## Calculated maximum atomic spin moment and gap between filled and empty levels of point defects in crystals that contain oxygen

All maximum atomic spin moment and gap between filled and empty levels values in the following table come from PBEsol calculations in the unnamed plane-wave code. The table covers 7 point defects in crystals that contain oxygen.

| crystal | crystal structure | defect | max. spin moment of an atom (μB) | gap between filled and empty levels (eV) |
|---|---|---|---|---|
| Al3GaO6 | Cm | far pair of N dopants, cell of 30 atoms | 0.57 | 0.88 |
| Ta2O5 | Pmmn | 10% Ge | 0.00 | 0.00 |
| SnO2 | P4_2/mnm | Mn-doped, cell of 24 atoms | 2.56 | 1.17 |
| MgO | rock salt | V-doped, cell of 54 atoms | 2.28 | 0.86 |
| GeNi2O4 | spinel | Al-doped, cell of 28 atoms | 1.52 | 0.00 |
| Sc3Zn2InO8 | Cm | Sc vacancy (site 1 of 3), cell of 27 atoms | 0.22 | 0.00 |
| Ta3VO10 | Pm | 5% F | 0.33 | 0.04 |

On the whole, gap between filled and empty levels rises with maximum atomic spin moment in this table, though not in every case. Compare Al-doped GeNi2O4 with Ta3VO10 with 5% F: with maximum atomic spin moment values of 1.52 μB and 0.33 μB, the maximum atomic spin moment of Al-doped GeNi2O4 is larger. Its gap between filled and empty levels, however, is smaller, at 0.00 eV against 0.04 eV. The maximum atomic spin moment ranges from 0.00 μB for Ta2O5 with 10% Ge up to 2.56 μB for Mn-doped SnO2.